Results for crystals of space group Pmm2 that contain nitrogen: formation energy and density of states near the Fermi level

I computed the formation energy and density of states near the Fermi level for 6 crystals of space group Pmm2 that contain nitrogen with PBE, using SIESTA, and collect the results in the following table. Unlike the other columns, the mean atomic mass comes from the formula and not from any calculation.

| crystal | formation energy (eV/atom) | mean atomic mass (u) | DOS within 0.2 eV of the Fermi level (states/eV per atom) |
|---|---|---|---|
| TaNb3N4 | -1.344 | 64 | 0.204 |
| HfMoN2 | -1.219 | 76 | 0.084 |
| VCrN2 | -1.095 | 33 | 0.516 |
| TaCrN2 | -0.973 | 65 | 0.479 |
| NbCrN2 | -0.967 | 43 | 0.476 |
| TaNbCN | -0.847 | 75 | 0.545 |

Crystals with a higher formation energy mostly have a higher density of states near the Fermi level as well. I note an exception in NbCrN2 and VCrN2: NbCrN2 has the higher formation energy (-0.967 eV/atom, against -1.095 eV/atom for VCrN2), while its density of states near the Fermi level of 0.476 states/eV per atom is lower than the 0.516 states/eV per atom of VCrN2.

Split into two groups, the table gives a mean density of states near the Fermi level of 0.490 states/eV per atom for the 3 crystals that contain chromium and 0.278 states/eV per atom for all others. Among these crystals, the density of states near the Fermi level of TaNbCN is highest, at 0.545 states/eV per atom, while that of HfMoN2 is lowest, at 0.084 states/eV per atom. In the series VCrN2 0.516 states/eV per atom, NbCrN2 0.476 states/eV per atom, TaCrN2 0.479 states/eV per atom, one element moves down its group, but the density of states near the Fermi level does not change in one direction.